For 6 crystals of space group I4_1/amd that contain germanium, the density, band gap and mean nearest-neighbour distance were calculated with PBEsol. The calculations were run in the unnamed code, and the results are collected in the table below.

```
crystal	density (g/cm³)	band gap (eV)	mean nearest-neighbour distance (Å)
ZrGeO4	5.373	4.3	1.8137
LaGe2	6.760	0.0	2.7587
ThGeO4	7.159	3.9	1.8611
HfGeO4	7.520	4.2	1.8110
ThGe2	9.396	0.0	2.7101
Hg2Ge	11.629	0.0	3.0281
```

A larger mean nearest-neighbour distance usually goes together with a smaller band gap in this table. ZrGeO4 and HfGeO4 run against this tendency. ZrGeO4 has the larger mean nearest-neighbour distance (1.8137 Å against 1.8110 Å), yet its band gap is larger (4.3 eV against 4.2 eV). The mean band gap is 4.1 eV for the 3 crystals that contain oxygen. It is 0.0 eV for all other crystals in the table. Measured band gaps are usually larger than those calculated with PBEsol.